# Crystals that contain oxygen: refractive index at 589 nm with excitons and exciton binding energy

I calculated the refractive index at 589 nm with excitons and exciton binding energy of 11 crystals that contain oxygen with G0W0+BSE, using VASP, and put the results in the table below. The structures were relaxed beforehand with HSE06, not with the method used for these values. The mean atomic mass in the table is taken from the formula and is not a calculation result.

| crystal | structure | mean atomic mass (u) | refractive index at 589 nm, with excitons | binding energy of the lowest direct exciton (eV) |
|---|---|---|---|---|
| TiSiO4 | F-43m | 23 | 1.5 | 2.6 |
| NaLiCO3 | P6_3/mmc | 15 | 1.5 | 1.7 |
| Na2InH4ClO4 | P4/nmm | 22 | 1.6 | 1.4 |
| Sc3Al3WO12 | R3 | 31 | 2.2 | 1.2 |
| Na2BH4ClO4 | P4/nmm | 13 | 1.6 | 1.2 |
| Zr2SiGeO8 | I-4m2 | 34 | 2.0 | 1.0 |
| NbInO4 | P2/c | 45 | 2.2 | 0.8 |
| LiTaO3 | R3c | 47 | 2.3 | 0.6 |
| BaZrAl2O6 | R32 | 38 | 2.1 | 0.6 |
| KNbO3 | P4mm | 36 | 2.4 | 0.5 |
| Ba2ScTaO6 | Fm-3m | 60 | 2.3 | 0.5 |

Crystals with a larger exciton binding energy mostly have a lower refractive index at 589 nm with excitons, though not in every case. One case that doesn't fit is Sc3Al3WO12 compared with Zr2SiGeO8. The exciton binding energy of Sc3Al3WO12 is 1.2 eV and that of Zr2SiGeO8 is 1.0 eV, but the refractive index at 589 nm with excitons of Sc3Al3WO12 (2.2) is higher than the 2.0 of Zr2SiGeO8.